Crystals of space group Pmmm: maximum atomic spin moments

Calculations with PBEsol in GPAW 26.7.0 supplied the maximum atomic spin moments for the 14 crystals of space group Pmmm listed here. Mean atomic masses follow from the chemical formulas and are therefore not computed quantities.

```
crystal,max. spin moment of an atom (μB),mean atomic mass (u)
MnCoPt2,3.244,126
Fe3Ni5Pt4,2.962,103
Mn2GaPt,2.952,94
ZnFeTe2,2.804,94
Fe2NiPt,2.688,91
FePt2Mo,2.599,135
MnFeCo5Pt,2.557,75
InFe3Cu4,2.497,67
FeCu2Mo,1.880,70
Co4PdPt3,1.849,116
Co5W,1.552,80
HfVIrWO8,1.430,61
Co3W,1.352,90
V3RuO8,0.273,32
```

The largest maximum atomic spin moment in the table belongs to MnCoPt2 (3.244 μB), the smallest to V3RuO8 (0.273 μB). There is a general tendency for the maximum atomic spin moment to be larger where the mean atomic mass is higher. One departure from the rule concerns Co4PdPt3 and Fe2NiPt. Although Co4PdPt3 has the higher mean atomic mass (116 u, compared with 91 u), its maximum atomic spin moment of 1.849 μB is smaller than the 2.688 μB of Fe2NiPt. For the 7 members of the table that contain platinum, the mean maximum atomic spin moment comes to 2.693 μB. The other crystals reach a mean of 1.684 μB.